### Calculated volume per atom, maximum zone-centre phonon frequency without LO shift and minimum optical phonon frequency of crystals of two elements

This table contains volume per atom, maximum zone-centre phonon frequency without LO shift and minimum optical phonon frequency of 20 crystals of two elements, computed at the PBE level with VASP 6.6.1.

<table>
<tr><th>crystal</th><th>volume per atom (Å³)</th><th>max. phonon at Γ, no LO shift (cm⁻¹)</th><th>min. optical phonon at Γ (cm⁻¹)</th></tr>
<tr><td>SiSn (wurtzite)</td><td>27.90</td><td>334.70</td><td>48</td></tr>
<tr><td>YZr (WC type)</td><td>27.24</td><td>133.93</td><td>84</td></tr>
<tr><td>NaIn (Fd-3m)</td><td>25.96</td><td>161.99</td><td>90</td></tr>
<tr><td>ZrSe2 (fluorite)</td><td>23.95</td><td>150.14</td><td>114</td></tr>
<tr><td>MgZr (WC type)</td><td>22.33</td><td>226.39</td><td>109</td></tr>
<tr><td>PdSb (NiAs type)</td><td>21.13</td><td>186.84</td><td>79</td></tr>
<tr><td>HfTa2 (cubic Laves)</td><td>20.08</td><td>227.98</td><td>-27</td></tr>
<tr><td>KO (P-62m)</td><td>18.93</td><td>815.99</td><td>99</td></tr>
<tr><td>MgPt2 (cubic Laves)</td><td>17.58</td><td>254.98</td><td>-45</td></tr>
<tr><td>GeO2 (C222_1)</td><td>16.98</td><td>1000.26</td><td>-68</td></tr>
<tr><td>SiO2 (P4_32_12)</td><td>15.36</td><td>1173.15</td><td>39</td></tr>
<tr><td>RuGe (P2_13)</td><td>14.64</td><td>289.35</td><td>114</td></tr>
<tr><td>Pd2Si (P6_3/mmc)</td><td>14.43</td><td>311.20</td><td>-142</td></tr>
<tr><td>AgO (P2_1/c)</td><td>14.31</td><td>518.39</td><td>53</td></tr>
<tr><td>FeS2 (Pnnm)</td><td>13.56</td><td>454.38</td><td>201</td></tr>
<tr><td>CuRu3 (P4/mmm)</td><td>13.40</td><td>229.37</td><td>136</td></tr>
<tr><td>MgF2 (Pbcn)</td><td>11.14</td><td>501.72</td><td>143</td></tr>
<tr><td>ZnF2 (fluorite)</td><td>10.94</td><td>342.32</td><td>171</td></tr>
<tr><td>ZrH2 (fluorite)</td><td>9.26</td><td>1201.25</td><td>1037</td></tr>
<tr><td>VB2 (P6/mmm)</td><td>7.85</td><td>921.68</td><td>469</td></tr>
</table>

Where the maximum zone-centre phonon frequency without LO shift is higher, the volume per atom is usually smaller. An exception is seen for KO and CuRu3: KO has the higher maximum zone-centre phonon frequency without LO shift of the two (815.99 cm⁻¹ against 229.37 cm⁻¹), yet its volume per atom is larger (18.93 Å³ against 13.40 Å³). The volume per atom is largest for SiSn and smallest for VB2, with values of 27.90 Å³ and 7.85 Å³ respectively. As is customary, imaginary phonon frequencies are reported here with a negative sign. A structure for which they appear is not stable in the form considered.